The table below lists the calculated effective electron mass, elastic constant C44 and elastic constant C11 of 10 crystals that contain zinc. All values were obtained with PBEsol in VASP.

```
crystal              structure  electron mass (mₑ)  C44 (GPa)  C11 (GPa)
ZnTlF3        cubic perovskite               0.523       32.3      127.6
K4ZnAs2                   R-3m               0.235        4.4       30.1
ZnGeO3                     R-3               0.228       26.4      356.5
Zn2CdHgSe2S2              P3m1               0.071       17.6       89.5
ZnSiO3                     R-3               0.333       27.3      431.5
ZnCd2Se3                  P3m1               0.063       15.8       82.1
ZnS                        R3m               0.170       29.4      127.4
ZnTe                    P6_422               0.055       31.8       90.0
SrZnO2                    R-3m               0.509        2.8       83.9
MgZn2CdS4                 P3m1               0.177       19.2       98.3
```

When the crystals are compared pairwise, the one with the higher elastic constant C44 mostly has the higher elastic constant C11 too. Against this trend, ZnTe has a higher elastic constant C44 than ZnGeO3 (31.8 GPa versus 26.4 GPa), and still the elastic constant C11 of ZnTe is lower: 90.0 GPa against 356.5 GPa. At the upper end of the elastic constant C44 column stands ZnTlF3 with 32.3 GPa. At the lower end stands SrZnO2 with 2.8 GPa.